### Crystals that contain hydrogen: density and volume per atom

We ran PET-OMAD-S calculations in UPET for 11 crystals that contain hydrogen. The table shows the resulting density and volume per atom. The mean atomic mass is taken from the formula. It is not a result of the calculations.

```
crystal    structure  density (g/cm³)  mean atomic mass (u)  volume per atom (Å³)
TlH        rock salt             9.85                 102.7                  17.3
Ba5As3H     P6_3/mcm             5.38                 101.4                  31.3
CsKH2         P4/mmm             2.69                  43.5                  26.9
Ti4HCl          P2/m             4.59                  38.0                  13.7
KHS           Pmc2_1             1.31                  24.1                  30.4
Li4H3I         Pm-3m             2.09                  19.7                  15.7
Li3TlH8N4        I-4             2.89                  18.1                  10.4
PH4F          P6_3mc             0.97                   9.0                  15.5
MgH2            Pa-3             1.59                   8.8                   9.1
AlH3            Pnnm             1.31                   7.5                   9.5
NaLi3H8N4        I-4             1.26                   6.7                   8.9
```

Crystals with a higher mean atomic mass tend to have a larger volume per atom as well. Take TlH and KHS. The mean atomic mass of TlH is higher (102.7 u vs. 24.1 u), but its volume per atom is smaller (17.3 Å³ vs. 30.4 Å³). This goes against the trend. There is a further exception. Ti4HCl has a higher mean atomic mass than Li4H3I, 38.0 u against 19.7 u. Its volume per atom, however, is smaller. The values are 13.7 Å³ for Ti4HCl and 15.7 Å³ for Li4H3I. Take the 3 crystals that contain lithium. On average, their volume per atom is 11.7 Å³. The other crystals average 19.2 Å³.